Maximum zone-centre phonon frequency without LO shift and density of crystals of space group R3m, as calculated

For 16 crystals of space group R3m we calculated the maximum zone-centre phonon frequency without LO shift and density with PET-OMAD-S in UPET 0.3.1, and the table collects the results.

```
crystal       max. phonon at Γ, no LO shift (cm⁻¹)  density (g/cm³)
YSc2AlN4                                    672.89            4.856
Hf3VC2N2                                    663.46           12.011
YSc2GaN4                                    644.41            5.516
AlGa4Sb4N                                   571.81            5.460
Al4InP5                                     461.82            2.932
Li4AlAu2Pb                                  376.89            8.370
Zn3PbS4                                     336.55            4.998
Ga5Sb4P                                     335.06            5.383
Li4CdPdPb2                                  317.82            7.524
AlIn6Sb7                                    304.91            5.504
Zn2TeS                                      296.29            5.133
Ca2Zn3Te3Se2                                266.33            4.476
Ge3Pb                                       245.58            6.489
ZrZnSb2                                     220.14            5.429
ZnHg2PbSe4                                  201.90            7.077
Zn2Hg2Te3Se                                 186.47            6.915
```

The maximum zone-centre phonon frequency without LO shift is highest for YSc2AlN4 (672.89 cm⁻¹) and lowest for Zn2Hg2Te3Se (186.47 cm⁻¹). Knowing the density of a crystal here doesn't let you guess its maximum zone-centre phonon frequency without LO shift. There is no clear pattern between them.

Averaged over the 4 crystals that contain nitrogen, the maximum zone-centre phonon frequency without LO shift is 638.14 cm⁻¹. Over the remaining crystals it is 295.81 cm⁻¹. YSc2GaN4 and ZrZnSb2 have nearly the same density, 5.516 g/cm³ and 5.429 g/cm³, but their maximum zone-centre phonon frequency without LO shift differs clearly: 644.41 cm⁻¹ against 220.14 cm⁻¹.